For 7 crystals that contain hafnium I calculated the density, minimum direct gap, formation energy and mean nearest-neighbour distance with r2SCAN, using VASP, and collected the results below.

| crystal | structure | density (g/cm³) | minimum direct gap (eV) | formation energy (eV/atom) | mean nearest-neighbour distance (Å) |
|---|---|---|---|---|---|
| SrHfO3 | Cmcm | 7.676 | 4.578 | -3.7463 | 2.18 |
| Sr2ZrHfO6 | C2/m | 6.519 | 4.439 | -3.6936 | 2.16 |
| BaSrZrHfO6 | P4/mmm | 6.831 | 4.175 | -3.6801 | 2.24 |
| KLaHfO4 | P4/nmm | 6.381 | 3.976 | -3.4338 | 2.17 |
| HfWO5 | C2 | 8.608 | 2.872 | -2.9282 | 1.90 |
| HfMoN2O2 | C2/m | 6.703 | 1.260 | -1.8177 | 1.91 |
| HfTiSe4 | P-4m2 | 6.645 | 0.311 | -1.0393 | 2.60 |

The order by minimum direct gap is the order by formation energy turned upside down. The highest formation energy belongs to HfTiSe4 (-1.0393 eV/atom), the lowest to SrHfO3 (-3.7463 eV/atom).